Crystals of space group Pm: minimum direct gap and volume per atom

The calculations used LDA as implemented in VASP 6.6.1. They were carried out for 10 crystals of space group Pm. The table gives the resulting minimum direct gap and volume per atom. The mean atomic mass was taken from the formula. The calculations do not affect it.

| crystal | mean atomic mass (u) | minimum direct gap (eV) | volume per atom (Å³) |
|---|---|---|---|
| MgCd2HgTe4 | 120.01 | 0.5 | 33.077 |
| GaIn7As2P6 | 75.57 | 0.4 | 24.758 |
| Hf2SiN4 | 63.01 | 2.3 | 13.902 |
| Al7GaAs8 | 53.62 | 1.3 | 22.446 |
| AlGaAsP | 50.65 | 1.3 | 21.059 |
| Mg3Cd5O8 | 47.68 | 0.3 | 14.112 |
| Al2GaInP4 | 45.30 | 1.3 | 21.095 |
| HfSi2N4 | 41.53 | 2.5 | 11.989 |
| Mg2Sc2AlGaO8 | 25.94 | 3.9 | 10.700 |
| AlBN2 | 16.45 | 3.1 | 9.178 |

The largest minimum direct gap in the table belongs to Mg2Sc2AlGaO8, with 3.9 eV. The smallest belongs to Mg3Cd5O8, with 0.3 eV. Crystals with a larger volume per atom mostly have a smaller minimum direct gap. Compare Al7GaAs8 with Mg3Cd5O8. Al7GaAs8 has the larger volume per atom of the two, 22.446 Å³ against 14.112 Å³. Its minimum direct gap is still larger, 1.3 eV against 0.3 eV. This pair is an exception. A similar volume per atom does not imply a similar minimum direct gap. Hf2SiN4 has 13.902 Å³ and Mg3Cd5O8 has 14.112 Å³. The minimum direct gaps are 2.3 eV and 0.3 eV. Taken together, the 3 crystals that contain nitrogen average 2.6 eV in minimum direct gap. The remaining crystals average 1.3 eV.